**Data memo: surface energy, electron affinity, ionisation energy and band gap of films with (100) faces that contain sulfur**

Scope: 14 films with (100) faces that contain sulfur. Quantities: surface energy, electron affinity, ionisation energy and band gap. Method: r2SCAN, run in VASP.

<table>
<tr><th>crystal</th><th>crystal structure</th><th>film</th><th>surface energy (J/m²)</th><th>electron affinity (eV)</th><th>ionisation energy (eV)</th><th>band gap (eV)</th></tr>
<tr><td>LaHS(100)</td><td>P4/nmm</td><td>4.1 Å</td><td>0.823</td><td>2.70</td><td>5.59</td><td>2.888</td></tr>
<tr><td>Pb5SeS4(100)</td><td>C2/m</td><td>18.5 Å</td><td>0.411</td><td>3.79</td><td>4.67</td><td>0.880</td></tr>
<tr><td>MgCdHg3S5(100)</td><td>Imm2</td><td>4.1 Å</td><td>0.298</td><td>4.08</td><td>5.95</td><td>1.869</td></tr>
<tr><td>CuSbS2(100)</td><td>Pnma</td><td>6.0 Å</td><td>0.467</td><td>4.78</td><td>5.06</td><td>0.285</td></tr>
<tr><td>Zn5TeS4(100)</td><td>I-4m2</td><td>5.9 Å</td><td>0.486</td><td>3.45</td><td>5.24</td><td>1.786</td></tr>
<tr><td>ZnCd2Se2S(100)</td><td>I-4m2</td><td>4.2 Å</td><td>0.339</td><td>3.56</td><td>5.94</td><td>2.376</td></tr>
<tr><td>CsCSN(100)</td><td>Pnma</td><td>4.1 Å</td><td>0.122</td><td>1.13</td><td>6.08</td><td>4.948</td></tr>
<tr><td>ZnHg2TeS2(100)</td><td>Imm2</td><td>4.3 Å</td><td>0.180</td><td>3.75</td><td>5.69</td><td>1.942</td></tr>
<tr><td>Cd5TeSe2S2(100)</td><td>I-4m2</td><td>6.5 Å</td><td>0.393</td><td>3.96</td><td>5.52</td><td>1.566</td></tr>
<tr><td>Cd3TeSeS(100)</td><td>Imm2</td><td>8.7 Å</td><td>0.323</td><td>4.10</td><td>5.67</td><td>1.569</td></tr>
<tr><td>Pb2SeS(100)</td><td>P4/nmm</td><td>4.3 Å</td><td>0.212</td><td>3.07</td><td>4.97</td><td>1.900</td></tr>
<tr><td>Cd5Se2S3(100)</td><td>I-4m2</td><td>8.4 Å</td><td>0.405</td><td>4.19</td><td>6.07</td><td>1.875</td></tr>
<tr><td>Zn5SeS4(100)</td><td>Imm2</td><td>3.8 Å</td><td>0.413</td><td>3.01</td><td>6.28</td><td>3.265</td></tr>
<tr><td>Li2GePbS4(100)</td><td>I-42m</td><td>13.0 Å</td><td>0.454</td><td>4.18</td><td>6.49</td><td>2.308</td></tr>
</table>

As a rule, the ionisation energy is higher for the crystals whose band gap is larger. LaHS(100) departs from the tendency relative to Cd5Se2S3(100): a larger band gap (2.888 eV against 1.875 eV) with a lower ionisation energy (5.59 eV against 6.07 eV). Pb2SeS(100) and Cd5Se2S3(100) have nearly the same band gap (1.900 eV and 1.875 eV) but clearly different ionisation energies (4.97 eV and 6.07 eV). The ionisation energy is highest for Li2GePbS4(100), at 6.49 eV, and lowest for Pb5SeS4(100), at 4.67 eV.